Here we collect calculated values of the elastic constant C13 and bulk modulus for 18 crystals of space group P4/mmm. Every value comes from PET-OMAD-S calculations run in UPET. Whether all of these crystals can be made is not something these calculations reveal, and some exist only on paper.

| crystal | C13 (GPa) | bulk modulus (GPa) |
|---|---|---|
| K2PtBr4 | 6.15 | 12 |
| RbLiH2 | 5.68 | 17 |
| CsAg4Se3 | 29.62 | 34 |
| Zn2Sn2TeSe3 | 30.76 | 60 |
| Al7In | 60.57 | 73 |
| Al7Ga | 61.94 | 79 |
| Hf2W2PbS6 | 55.01 | 103 |
| TiGa2Ag | 89.73 | 107 |
| InAg6Au | 96.05 | 112 |
| MgZnCu6 | 103.88 | 118 |
| TiTaVAl5 | 78.22 | 121 |
| TiAlMo2 | 92.41 | 155 |
| BaSrHf2O6 | 76.76 | 164 |
| Ba2TiMoO6 | 111.72 | 180 |
| HfAlC2 | 111.07 | 212 |
| TiAlC2 | 166.38 | 255 |
| TaNbRh6 | 185.74 | 259 |
| HfNb2N3 | 112.59 | 278 |

The highest bulk modulus in the table belongs to HfNb2N3, at 278 GPa, and the lowest to K2PtBr4, at 12 GPa. The bulk modulus and the elastic constant C13 tend to rise together: a higher bulk modulus mostly goes with a higher elastic constant C13. One case running against this is BaSrHf2O6, whose bulk modulus (164 GPa) exceeds that of InAg6Au (112 GPa) while its elastic constant C13 (76.76 GPa) is lower than that of InAg6Au (96.05 GPa). The tendency fails too for TiAlMo2 relative to MgZnCu6. The bulk modulus of TiAlMo2 is higher (155 GPa and 118 GPa respectively), but its elastic constant C13 is lower (92.41 GPa and 103.88 GPa respectively).